Each of the 20 films that contain gallium in the table was calculated with PBEsol in VASP, and the rows give the resulting band gap and ionisation energy. Structural relaxation was not part of these runs. It had been done before, with PBE.

| crystal | crystal structure | film | band gap (eV) | ionisation energy (eV) |
|---|---|---|---|---|
| AgGaS2(110) | I-42d | 6.1 Å | 1.86 | 6.029 |
| GaBiO3(001) | C2/m | 20.7 Å | 1.78 | 5.093 |
| Ga2S3(010) | Cc | 13.1 Å | 1.66 | 6.148 |
| GaN(10-10) | wurtzite | 11.2 Å | 1.44 | 5.747 |
| AlGaSe3(010) | Cc | 13.7 Å | 1.40 | 6.024 |
| Ga4Se5S(010) | – | 12 Å, S at the surface | 1.23 | 5.529 |
| Al2GaIn2As5(010) | Cm | 8.4 Å | 1.16 | 5.143 |
| Ga4TeSe5(010) | – | 12 Å, Te at the surface | 1.11 | 5.250 |
| Al3Ga2As5(11-20) | R3m | 8.1 Å | 1.05 | 5.228 |
| Ga2PN(11-20) | P3m1 | 7.1 Å | 1.00 | 5.379 |
| GaCuSe2(110) | I-42d | 8.0 Å | 0.97 | 5.199 |
| GaInSbAs(11-20) | P3m1 | 8.7 Å | 0.94 | 4.934 |
| AlGa2SbAs2(11-20) | P3m1 | 8.4 Å | 0.90 | 4.944 |
| Ga2SiTe(11-20) | P3m1 | 8.3 Å | 0.87 | 4.923 |
| AlGa3Sb2As2(11-20) | P3m1 | 10.5 Å | 0.84 | 4.883 |
| GaAlAs2(11-20) | R3m | 10.2 Å | 0.77 | 5.163 |
| GaIn2Sb2As(11-20) | P3m1 | 9.0 Å | 0.73 | 4.728 |
| GaAs(110) | zinc blende | 18.3 Å | 0.58 | 4.905 |
| GaSb(110) | zinc blende | 17.6 Å | 0.33 | 4.494 |
| Ga2BiSb(11-20) | R3m | 8.9 Å | 0.25 | 4.310 |

The highest ionisation energy in this set belongs to Ga2S3(010) (6.148 eV) and the lowest to Ga2BiSb(11-20) (4.310 eV). In most pairs of crystals, the one with the larger band gap also has the higher ionisation energy.

Compare GaBiO3(001) with Ga2PN(11-20): although GaBiO3(001) has the larger band gap, 1.78 eV as opposed to 1.00 eV, its ionisation energy (5.093 eV) is lower than that of Ga2PN(11-20) (5.379 eV). Splitting the table into the 3 crystals that contain sulfur and the rest gives mean ionisation energy values of 5.902 eV and 5.079 eV.